# Table of minimum direct gap and ionisation energy for films with (110) faces that contain sulfur

Below are the minimum direct gap and ionisation energy of 18 films with (110) faces that contain sulfur. They were calculated with PBE. The program was GPAW 26.7.0. The geometries come from an earlier relaxation with PBEsol, a separate method.

```
crystal        crystal structure                    film  minimum direct gap (eV)  ionisation energy (eV)
Si3SO5(110)                    –  11 Å, S at the surface                    3.371                   6.761
CaSO4(110)                 F-43m                   9.0 Å                    4.048                   6.620
CdS(110)             zinc blende                  18.6 Å                    1.393                   5.968
TiSnS4(110)                 Imma                  12.5 Å                    0.540                   5.962
PtSnS4(110)                 Imma                   7.6 Å                    0.535                   5.735
HgS(110)             zinc blende                  12.5 Å                    0.506                   5.516
In2TeS(110)               Pmn2_1                   7.8 Å                    0.800                   5.410
SrSnS2(110)                    –  8 Å, Sn at the surface                    1.078                   5.183
Na2PS3(110)                 C2/m                   5.6 Å                    3.197                   4.986
MgCdS2(110)               P4/mmm                  13.3 Å                    1.239                   4.756
Sn7Se5S2(110)               C2/m                   8.1 Å                    0.890                   4.723
SrCaS2(110)                    –  8 Å, Ca at the surface                    2.408                   4.635
PbS(110)               rock salt                   8.3 Å                    1.330                   4.437
KBiS2(110)                P4/mmm                  11.8 Å                    0.150                   4.265
SrS(110)                       –  8 Å, Sr at the surface                    2.270                   4.179
Pb2SeS(110)               P4/mmm                   9.0 Å                    0.694                   4.156
PbSnS2(110)               P4/mmm                   8.7 Å                    0.226                   3.589
BaSrS2(110)                    –  8 Å, Ba at the surface                    2.114                   3.527
```

In this table, the ionisation energy and the minimum direct gap show no clear relation. The ionisation energy is almost equal for PbSnS2(110) (3.589 eV) and BaSrS2(110) (3.527 eV). The minimum direct gap is not. It is 0.226 eV for PbSnS2(110) and 2.114 eV for BaSrS2(110).